All values in the following table come from r2SCAN calculations in VASP and give the effective electron mass and volume per atom of 14 crystals of three elements.

```
crystal,electron mass (mₑ),volume per atom (Å³)
Cd4Te3S (Cm),0.11,32.616
ZnCdSe2 (P3m1),0.11,25.782
MgCd2Se3 (P3m1),0.14,27.985
Cs3As2I9 (P-3m1),0.27,43.689
Rb5NaSe3 (P-62m),0.30,41.032
HfSn3O8 (C222),0.34,13.749
TlBO3 (R-3c),0.34,11.560
AlSbO4 (P3_121),0.49,15.291
Ta2Zn4O9 (P-3c1),0.53,10.991
Y2Si2O7 (C2/m),0.55,13.043
CaSiF6 (Fm-3m),0.63,15.287
ZnPtO3 (Cmcm),0.95,10.326
ZrSi3O8 (Immm),0.96,9.099
ZrTiO4 (Pmmn),1.03,10.583
```

The 3 crystals that contain cadmium have a mean effective electron mass of 0.12 mₑ, while the others average 0.58 mₑ. On the whole, the volume per atom runs against the effective electron mass: where the effective electron mass is larger, the volume per atom tends to be smaller. The tendency does not hold for Rb5NaSe3 and ZnCdSe2. Although the effective electron mass of Rb5NaSe3 is larger (0.30 mₑ against 0.11 mₑ), its volume per atom is larger than that of ZnCdSe2 (41.032 Å³ against 25.782 Å³). Likewise, CaSiF6 has a larger effective electron mass than TlBO3, with 0.63 mₑ against 0.34 mₑ, and still its volume per atom of 15.287 Å³ is larger than the 11.560 Å³ found for TlBO3.